**Crystals of space group R3m: band gaps**

Calculated values (B3LYP, the unnamed code) of the band gaps are tabulated for 10 crystals of space group R3m. The crystal structures had been relaxed beforehand with PBEsol. The mean atomic mass requires no calculation beyond the formula.

```
crystal      band gap (eV)  mean atomic mass (u)
SnPb3Te2Se2          1.092                144.18
CdPb3Te2Se2          1.331                143.39
GaInSb2              0.000                107.02
GaInSbP              0.000                 84.32
Sn4TeSeS6            1.200                 72.81
GaInCdO4             2.571                 51.56
GaInGeO4             2.419                 45.88
InGaZnO4             3.292                 44.85
Y2Al2InN5            2.131                 41.66
Sc2Al2InN5           2.426                 32.87
```

Averaged over the 3 crystals that contain oxygen, the band gap is 2.761 eV. Over the remaining crystals it is 1.169 eV. Crystals with a larger band gap mostly have a lower mean atomic mass. GaInCdO4 and Y2Al2InN5 run against this. GaInCdO4 has the larger band gap (2.571 eV against 2.131 eV), but its mean atomic mass, 51.56 u, is higher than the 41.66 u of Y2Al2InN5.